**The band gap and effective electron mass of crystals that contain oxygen**

Here we collect the band gap and effective electron mass of 14 crystals that contain oxygen. Every value was calculated with r2SCAN+D3(BJ), using VASP 6.6.1. All calculations start from crystal structures relaxed with r2SCAN.

| crystal | band gap (eV) | electron mass (mₑ) |
|---|---|---|
| Zn3CdO4 (Pmm2) | 0.68 | 0.131 |
| HgSiO3 (R32) | 0.60 | 0.199 |
| ZnGa2In2CdO8 (Pm) | 1.47 | 0.207 |
| MgZnGa2In2O8 (Pm) | 2.16 | 0.247 |
| MgAlInO4 (Imma) | 3.38 | 0.324 |
| SrCaSn2O6 (Pmma) | 2.68 | 0.359 |
| Mg2GeSnO6 (Cc) | 2.70 | 0.386 |
| RbZnCO3F (P-6m2) | 1.68 | 0.409 |
| KNaSb2O6 (R3) | 3.43 | 0.425 |
| RbCdCO3F (P-6m2) | 2.38 | 0.425 |
| LuBO3 (R-3c) | 5.72 | 0.470 |
| RbCaCO3F (P-6m2) | 4.96 | 0.567 |
| Si2GeSnO8 (P3) | 3.63 | 0.594 |
| CaCO3 (Pnma) | 5.45 | 1.310 |

- If you sort the crystals by effective electron mass, the band gap generally climbs along with it, if not at every single step.
- RbZnCO3F goes against this: its effective electron mass is larger than that of MgAlInO4 (0.409 mₑ against 0.324 mₑ), yet its band gap is smaller (1.68 eV against 3.38 eV).
- Taking the 4 crystals that contain zinc on their own, their band gap averages 1.50 eV. For the remaining crystals the mean is 3.49 eV.